# Table of outward shift of the neighbours and maximum shift of a host atom: point defects in crystals that contain oxygen

The table lists outward shift of the neighbours and maximum shift of a host atom for 14 point defects in crystals that contain oxygen. All values were calculated with SevenNet-l3i5 in SevenNet.

```
crystal     crystal structure                                               defect  mean outward shift of neighbours (Å)  max. shift of a host atom (Å)
Ba2TiSnO6                Amm2           O vacancy (next to 1 Ti), cell of 29 atoms                                  0.37                          0.371
TaNbO5                 P2_1/m            O vacancy (site 4 of 4), cell of 27 atoms                                  0.28                          0.418
K2TaNbO6                   Pm            O vacancy (site 5 of 5), cell of 29 atoms                                  0.22                          0.316
YTaO4                    P2/c                   Y-on-Ta antisite, cell of 24 atoms                                  0.21                          0.345
CaCu2O3                  Pmmn                         Ca vacancy, cell of 23 atoms                                  0.18                          0.415
CrO2                 P4_2/mnm                          O vacancy, cell of 23 atoms                                  0.18                          0.230
BaSrTi2O6                  Cm           Ti vacancy (site 1 of 2), cell of 29 atoms                                  0.16                          0.276
BiSbAs2O10                P-1            O vacancy (site 3 of 5), cell of 27 atoms                                  0.13                          0.335
Ba2SrSn3O9              P-3m1           Sn vacancy (site 1 of 2), cell of 29 atoms                                  0.11                          0.243
ReWO6                  P4/mmm                         Re vacancy, cell of 31 atoms                                  0.07                          0.219
Ba3HfTi2O9               Cmm2           O vacancy (next to 2 Hf), cell of 29 atoms                                  0.07                          0.083
Al2GaInO6                  Cm  O vacancy (next to 1 Al and 2 Ga), cell of 29 atoms                                 -0.07                          0.249
MgCd4O5                  Immm            O vacancy (site 1 of 3), cell of 29 atoms                                 -0.11                          0.147
SiO2                       C2            O vacancy (site 4 of 5), cell of 35 atoms                                 -0.26                          0.307
```

The outward shift of the neighbours ranges from -0.26 Å for the O vacancy in SiO2 to 0.37 Å for the O vacancy in Ba2TiSnO6. Mostly, the outward shift of the neighbours is larger in crystals whose maximum shift of a host atom is larger. The tendency does not always hold. For the O vacancy in SiO2, the maximum shift of a host atom is larger than for the O vacancy in CrO2 (0.307 Å against 0.230 Å), and still its outward shift of the neighbours is smaller (-0.26 Å against 0.18 Å). Also against the tendency: the Ca vacancy in CaCu2O3 has a larger maximum shift of a host atom than the O vacancy in K2TaNbO6 (0.415 Å and 0.316 Å), while its outward shift of the neighbours is smaller (0.18 Å and 0.22 Å). Averaged over the 3 crystals that contain tantalum, the outward shift of the neighbours comes to 0.24 Å. Over the others it comes to 0.08 Å.